Elastic constant C11 and volume per atom of crystals of two elements

This table gives calculated values of the elastic constant C11 and volume per atom for 9 crystals of two elements, obtained with r2SCAN+rVV10 in VASP 6.6.1.

\begin{tabular}{lrrr}
\hline
crystal & structure & C11 (GPa) & volume per atom (Å³) \\
\hline
InBi & zinc blende & 52 & 38.090 \\
CsH & rock salt & 29 & 31.306 \\
In2O & Pn-3m & 90 & 20.954 \\
ZrS2 & fluorite & 242 & 20.242 \\
LiCl & rock salt & 69 & 16.337 \\
BP & P-6m2 & 417 & 16.284 \\
NaF & rock salt & 145 & 11.778 \\
WO2 & P6\_3/mmc & 566 & 11.318 \\
SnO2 & Pa-3 & 391 & 11.045 \\
\hline
\end{tabular}

Crystals with a higher elastic constant C11 tend to have a smaller volume per atom. Compare InBi (elastic constant C11 52 GPa, volume per atom 38.090 Å³) with CsH (elastic constant C11 29 GPa, volume per atom 31.306 Å³). The elastic constant C11 is higher for InBi, but the volume per atom is larger, contrary to the tendency. Among the 3 crystals that contain oxygen, the elastic constant C11 averages 349 GPa, and among the others it averages 159 GPa.